Crystals that contain tellurium: band gaps

Listed below are 11 crystals that contain tellurium together with their band gaps, as calculated in GPAW at the HSE06@PBE level. The crystal structures had been relaxed beforehand with a different method, PBEsol. Unlike the other columns, the mean atomic mass is fixed by the formula and was not computed.

```
crystal	mean atomic mass (u)	band gap (eV)
BaPbTe2 (P4/mmm)	149.93	1.515
Ba2TeO5 (C2/c)	60.28	4.142
MgTe2 (Pa-3)	93.17	1.686
WTeO6 (P4/mbm)	50.93	1.968
Mg4TeSeS2 (Cmmm)	45.99	1.768
Zn3HgTe4 (Cm)	113.39	1.494
Te8O (C2)	115.20	0.657
LiAlTe2 (I-42d)	72.28	2.976
MgZnAl4Te8 (F-43m)	87.03	1.174
BaHgTe2 (R-3m)	148.28	0.890
Y2TeO6 (R-3)	44.60	4.980
```

- For the band gap, the extremes are Y2TeO6 (4.980 eV) and Te8O (0.657 eV), the former being the largest and the latter the smallest.
- The mean atomic mass and the band gap tend to move in opposite directions: a higher mean atomic mass mostly goes with a smaller band gap.
- Compare BaPbTe2 with Te8O. The mean atomic mass is 149.93 u for BaPbTe2 and 115.20 u for Te8O, so BaPbTe2 has the higher mean atomic mass, but its band gap is larger: 1.515 eV against 0.657 eV.
- If we separate out the 4 crystals that contain oxygen, their mean band gap comes to 2.937 eV, compared with 1.643 eV for the rest.